The table below lists the effective hole mass, transverse speed of sound, mean nearest-neighbour distance and elastic constant C44 of 15 crystals of three elements, all calculated with r2SCAN+rVV10 in the unnamed code.

| crystal | hole mass (mₑ) | transverse speed of sound (km/s) | mean nearest-neighbour distance (Å) | C44 (GPa) |
|---|---|---|---|---|
| YAlO3 (cubic perovskite) | 0.750 | 5.361 | 1.989 | 167 |
| In2AsP (P3m1) | 0.103 | 2.424 | 2.573 | 25 |
| ScInO3 (R-3) | 1.838 | 3.700 | 2.073 | 79 |
| MgSiO3 (R3c) | 1.775 | 6.283 | 1.801 | 149 |
| MgTiO3 (R3c) | 1.880 | 4.843 | 1.887 | 82 |
| WPbSe4 (I4_1/a) | 0.734 | 1.076 | 2.445 | 6 |
| Be3CdO4 (I-42m) | 2.244 | 4.138 | 1.732 | 108 |
| Cr2CdS4 (spinel) | 4.336 | 2.810 | 2.427 | 46 |
| YNiSb (half-Heusler) | 0.232 | 2.980 | 2.731 | 53 |
| YSc2N3 (P-3m1) | 0.359 | 5.518 | 2.298 | 150 |
| Cu3AgO2 (R-3m) | 0.528 | 1.169 | 1.885 | 4 |
| AgAu3O2 (R-3m) | 0.355 | 0.753 | 2.056 | 3 |
| NaAgSe (P4/nmm) | 0.255 | 1.918 | 2.836 | 18 |
| Be3CoO4 (I-42m) | 6.216 | 5.215 | 1.691 | 145 |
| Al3As2P (P3m1) | 0.299 | 3.760 | 2.409 | 41 |

Looking at the transverse speed of sound, the largest value belongs to MgSiO3 (6.283 km/s) and the smallest to AgAu3O2 (0.753 km/s). On the whole, the elastic constant C44 rises with the transverse speed of sound. Compare MgSiO3 and YAlO3. MgSiO3 has the higher transverse speed of sound, 6.283 km/s against 5.361 km/s, yet the elastic constant C44 of MgSiO3, at 149 GPa, is lower than the 167 GPa of YAlO3. The 3 crystals that contain silver have a mean transverse speed of sound of 1.280 km/s, compared with 4.009 km/s for the rest.